The table lists the gap between filled and empty levels, defect formation energy, maximum shift of a host atom and outward shift of the neighbours of 9 point defects in crystals that contain magnesium, calculated with r2SCAN in the unnamed code.

```
crystal     crystal structure                                               defect  gap between filled and empty levels (eV)  defect formation energy (eV)  max. shift of a host atom (Å)  mean outward shift of neighbours (Å)
La4MgS6O               P6_3mc   Mg-on-La antisite (10-fold site), cell of 24 atoms                                     0.000                         4.762                          0.333                                -0.333
MgZn6Te7                  R3m           Zn vacancy (site 6 of 6), cell of 41 atoms                                     0.000                         2.707                          0.134                                -0.126
NaMgBO3                  C2/c                  Mg-on-Na antisite, cell of 36 atoms                                     0.000                         2.760                          0.282                                -0.093
MgZn2O3                  P3m1            O vacancy (site 5 of 6), cell of 35 atoms                                     1.318                         5.784                          0.320                                -0.084
Mg3AlGaO6                 R3m            O vacancy (site 3 of 6), cell of 43 atoms                                     2.070                         6.307                          0.194                                -0.069
MgSiO3                    R-3                          O vacancy, cell of 39 atoms                                     4.392                         7.044                          0.164                                -0.057
MgSnO2                 P2_1/m  O vacancy (next to 3 Mg and 1 Sn), cell of 31 atoms                                     0.792                         5.591                          0.615                                -0.003
Mg2Al3GaO8               R-3m                  Ga-on-Mg antisite, cell of 28 atoms                                     0.000                         4.701                          0.050                                 0.029
MgS                      P3m1           Mg vacancy (site 6 of 8), cell of 63 atoms                                     0.434                         6.373                          0.322                                 0.220
```

Crystals with a larger gap between filled and empty levels generally have a higher defect formation energy as well. One departure from the trend concerns the O vacancy in MgZn2O3 and the Mg vacancy in MgS. The gap between filled and empty levels is 1.318 eV for the O vacancy in MgZn2O3 and 0.434 eV for the Mg vacancy in MgS, while the defect formation energy is 5.784 eV and 6.373 eV respectively, so the defect formation energy of the O vacancy in MgZn2O3 is lower. The defect formation energy is highest for the O vacancy in MgSiO3, with 7.044 eV, and lowest for the Zn vacancy in MgZn6Te7, with 2.707 eV. The defects considered carry no charge, and the reference for their energies is exchange of atoms with the pure elements.